### On the maximum zone-centre phonon frequency without LO shift, minimum optical phonon frequency and bulk modulus of crystals of space group Fmm2 that contain molybdenum

The table below lists the maximum zone-centre phonon frequency without LO shift, minimum optical phonon frequency and bulk modulus of 7 crystals of space group Fmm2 that contain molybdenum, as calculated with PET-OMat-S in UPET.

| crystal | max. phonon at Γ, no LO shift (cm⁻¹) | min. optical phonon at Γ (cm⁻¹) | bulk modulus (GPa) |
|---|---|---|---|
| TaW3Mo | 225 | 74 | 264 |
| NbW2Mo2 | 236 | 75 | 252 |
| Nb3W2Mo2 | 239 | 50 | 220 |
| Nb3Co2Mo | 304 | 128 | 205 |
| TiTaAl9Mo | 391 | 98 | 125 |
| W2MoSi4Ge2 | 398 | 117 | 193 |
| Mo10Si3Ge3 | 412 | 104 | 216 |

The bulk modulus ranged from 125 GPa for TiTaAl9Mo to 264 GPa for TaW3Mo. On the whole, where the bulk modulus was higher, the maximum zone-centre phonon frequency without LO shift was lower.

This tendency did not hold for Mo10Si3Ge3 and TiTaAl9Mo. Although Mo10Si3Ge3 had the higher bulk modulus (216 GPa against 125 GPa), its maximum zone-centre phonon frequency without LO shift of 412 cm⁻¹ was higher than the 391 cm⁻¹ of TiTaAl9Mo. For Nb3W2Mo2 and Mo10Si3Ge3, the bulk modulus was close (220 GPa and 216 GPa), whereas the maximum zone-centre phonon frequency without LO shift was not: 239 cm⁻¹ for Nb3W2Mo2 and 412 cm⁻¹ for Mo10Si3Ge3.